**A comparison of electron affinity and band gap across films with (110) faces**

This table summarises the electron affinity and band gap of 17 films with (110) faces. The values are not measured but were calculated with LDA in SIESTA 5.4.2.

| crystal | crystal structure | film | electron affinity (eV) | band gap (eV) |
|---|---|---|---|---|
| CsCl(110) | – | 14 Å, Cl at the surface | 0.430 | 4.90 |
| Cs5Br2Cl3(110) | – | 14 Å, Br at the surface | 0.778 | 4.42 |
| Cs5I2Cl3(110) | – | 14 Å, I at the surface | 1.553 | 3.45 |
| CsRb2I3(110) | – | 10 Å, Rb at the surface | 1.954 | 3.00 |
| Si3Ge(110) | Pmma | 4.1 Å, H-capped | 3.248 | 2.61 |
| SiC(110) | zinc blende | 4.6 Å, H-capped | 2.842 | 2.57 |
| MgO(110) | rock salt | 13.4 Å | 2.389 | 2.21 |
| SrSe(110) | rock salt | 15.4 Å | 2.079 | 1.80 |
| CdS(110) | zinc blende | 10.3 Å | 4.320 | 1.70 |
| MgZnO2(110) | P4/mmm | 6.4 Å | 3.069 | 1.52 |
| CaTe(110) | rock salt | 11.1 Å | 2.826 | 1.23 |
| GeSnSe2(110) | Cmc2_1 | 8.3 Å | 3.918 | 0.79 |
| GaAs(110) | zinc blende | 10.0 Å | 4.311 | 0.75 |
| Sc2Ga3N5(110) | – | 8 Å, Sc at the surface | 2.494 | 0.65 |
| AgBr(110) | – | 14 Å, Ag at the surface | 4.687 | 0.58 |
| CaH2(110) | fluorite | 11.4 Å | 2.485 | 0.21 |
| ScInN2(110) | P4/mmm | 9.2 Å | 3.824 | 0.20 |

Within this set, the largest electron affinity belongs to AgBr(110) (4.687 eV), while the smallest electron affinity is found for CsCl(110) (0.430 eV). A larger band gap is, for the most part, accompanied by a smaller electron affinity.

CdS(110) departs from this trend. Its band gap is larger than that of CaH2(110) (1.70 eV against 0.21 eV), yet its electron affinity is larger (4.320 eV against 2.485 eV). The 3 crystals that contain chlorine have a mean electron affinity of 0.920 eV, compared with 3.175 eV for the remainder.